### Table of maximum zone-centre phonon frequency without LO shift and density: crystals that contain nickel

We calculated the maximum zone-centre phonon frequency without LO shift and density of 7 crystals that contain nickel with PBEsol, using GPAW 26.7.0. The results are collected in the table.

| crystal | structure | max. phonon at Γ, no LO shift (cm⁻¹) | density (g/cm³) |
|---|---|---|---|
| NiO | P4_2/mmc | 677.1 | 6.4 |
| NiPdSi2 | P4mm | 391.7 | 7.2 |
| VNi2Si | Heusler | 300.9 | 7.2 |
| NiRuSiGe | P2_1 | 379.8 | 8.5 |
| LuNiP | half-Heusler | 251.5 | 9.1 |
| In2Ni3Au | P6/mmm | 250.1 | 10.2 |
| NiW2 | fluorite | 186.9 | 15.2 |

As a rule, the density is lower where the maximum zone-centre phonon frequency without LO shift is higher, though the rule is not strict. One exception is NiRuSiGe. Its maximum zone-centre phonon frequency without LO shift is higher than that of VNi2Si (379.8 cm⁻¹ against 300.9 cm⁻¹), and still its density, at 8.5 g/cm³, is higher than that of VNi2Si, at 7.2 g/cm³.